# Formation energy, density and lattice parameter a of crystals of space group Fd-3m

For 6 crystals of space group Fd-3m, formation energy, density and lattice parameter a were computed. The method was MS2, and the program was VASP 6.6.1. The table shows the results.

```
crystal  formation energy (eV/atom)  density (g/cm³)  a (Å)
Si3N4                        -1.063             4.04   7.72
MgAl                          0.037             2.23   8.48
Si3P4                         0.004             2.95   9.79
Si3As4                        0.181             4.70  10.28
AuPb4                         0.257            10.88  10.78
Si3Sb4                        0.470             5.33  11.25
```

Sorted by lattice parameter a, the crystals show a mostly rising formation energy. A crystal with a larger lattice parameter a usually has a higher formation energy. Compare Si3P4 and MgAl. For Si3P4, the lattice parameter a is 9.79 Å, for MgAl it is 8.48 Å. So the lattice parameter a of Si3P4 is larger. But the formation energy of Si3P4, 0.004 eV/atom, is lower than that of MgAl, 0.037 eV/atom. The formation energy is highest for Si3Sb4 (0.470 eV/atom) and lowest for Si3N4 (-1.063 eV/atom).